# Worked example: degree of spin polarisation near the Fermi level and lattice parameter a of crystals of space group Pm-3m

Using the unnamed code at the PBEsol level, we computed the degree of spin polarisation near the Fermi level and lattice parameter a of 10 crystals of space group Pm-3m. The table collects these results.

| crystal | degree of spin polarisation (%) | a (Å) |
|---|---|---|
| Co4N | 79 | 3.67 |
| Mn4N | 59 | 3.69 |
| Fe4N | 34 | 3.69 |
| Mn3GaN | 28 | 3.72 |
| Mn3AlC | 38 | 3.76 |
| Cr4C3N | 42 | 4.05 |
| ErRh3C | 65 | 4.11 |
| NdB6 | 92 | 4.11 |
| DyRh3C | 90 | 4.12 |
| Hf3VN4 | 26 | 4.43 |

Sorting the crystals by degree of spin polarisation near the Fermi level does not bring any order into the lattice parameter a. No crystal in the table exceeds NdB6 in degree of spin polarisation near the Fermi level (92 %), and none falls below Hf3VN4 (26 %). Averaged over the 6 crystals that contain nitrogen, the degree of spin polarisation near the Fermi level is 45 %. For the remaining crystals the average is 71 %.